Calculations with LDA in SIESTA 5.4.2 gave the effective electron mass and band gap of 12 crystals that contain sulfur. The table shows the results. The crystal structures had been relaxed with PBE before these calculations. Unlike the other columns, the mean atomic mass is not computed. It is fixed by the formula.

\begin{tabular}{lrrrr}
\hline
crystal & structure & mean atomic mass (u) & electron mass (mₑ) & band gap (eV) \\
\hline
RbLiS2 & P3m1 & 39.13 & 0.443 & 0.929 \\
AlInS3 & R3c & 47.60 & 0.118 & 1.214 \\
Mg4Te2SeS & I4/mmm & 57.93 & 0.242 & 0.866 \\
Ga2HgS4 & P-42m & 66.90 & 0.157 & 1.120 \\
ZrSeS & I2\_12\_12\_1 & 67.42 & 0.989 & 1.698 \\
ZrSnSe2S2 & P222\_1 & 72.00 & 0.566 & 1.341 \\
ZrSnSe2S2 & C2 & 72.00 & 0.690 & 0.862 \\
SnSeS & I2\_12\_12\_1 & 76.58 & 0.354 & 1.452 \\
In2HgS4 & P-42m & 79.78 & 0.146 & 0.964 \\
Ge6Sn3Te3Se2S4 & Cm & 81.16 & 0.214 & 0.397 \\
CsLiAu2S2 & C2/m & 99.65 & 0.357 & 2.193 \\
In4Te2SeS & Cm & 103.19 & 0.781 & 0.452 \\
\hline
\end{tabular}

We find no clear link between the mean atomic mass and the effective electron mass here.

Measured band gaps are usually larger than those from LDA.